For 13 point defects in crystals that contain nitrogen, the change in volume per atom, maximum gap near the Fermi level and maximum atomic spin moment were calculated with PBEsol, using the unnamed code, and the results are collected in the following table.

| crystal | crystal structure | defect | change in volume (%) | max. gap near the Fermi level (eV) | max. spin moment of an atom (μB) |
|---|---|---|---|---|---|
| ScAl2GaN4 | Pm | Zr-doped, +3% biaxial strain in the (010) plane, cell of 32 atoms | 0.03 | 2.24 | 0.141 |
| Ta3NbN4O4 | Cm | 25% C | 1.93 | 1.30 | 0.322 |
| Hf3N4 | I-43d | 16.7% Mn | 1.22 | 0.46 | 2.394 |
| BN | wurtzite | Cu-doped, cell of 48 atoms | 3.07 | 4.35 | 0.624 |
| SrN6 | Fddd | Si-doped, cell of 42 atoms | 2.42 | 1.32 | 0.186 |
| LaN3O6 | R3m | Hf-doped, cell of 50 atoms | −5.54 | 2.01 | 0.037 |
| YAl2InN4 | P-42m | 25% C | 2.89 | 0.63 | 0.440 |
| CuBC4N4 | P-43m | Al-doped, cell of 40 atoms | −0.97 | 2.34 | 0.082 |
| AlN | wurtzite | Li-doped, cell of 72 atoms | 0.45 | 3.79 | 0.301 |
| Si3N4 | P31c | Ag-doped, cell of 56 atoms | 1.57 | 3.30 | 0.221 |
| Ca4GeN4 | P2_1/c | Al-doped, cell of 36 atoms | −0.06 | 1.36 | 0.146 |
| GaN | zinc blende | Ag-doped, cell of 32 atoms | 1.78 | 0.99 | 0.366 |
| Al2GaInN4 | P-42m | C-doped, cell of 32 atoms | 0.86 | 1.17 | 0.302 |

The largest maximum atomic spin moment in the table is found for Hf3N4 with 16.7% Mn, at 2.394 μB, and the smallest maximum atomic spin moment for Hf-doped LaN3O6, at 0.037 μB. As a rule, though not without exceptions, the maximum atomic spin moment is larger for those crystals whose change in volume per atom is larger. The trend does not hold for Si-doped SrN6 and Hf3N4 with 16.7% Mn: although Si-doped SrN6 has the larger change in volume per atom of the two (2.42 % against 1.22 %), its maximum atomic spin moment of 0.186 μB is smaller than the 2.394 μB of Hf3N4 with 16.7% Mn.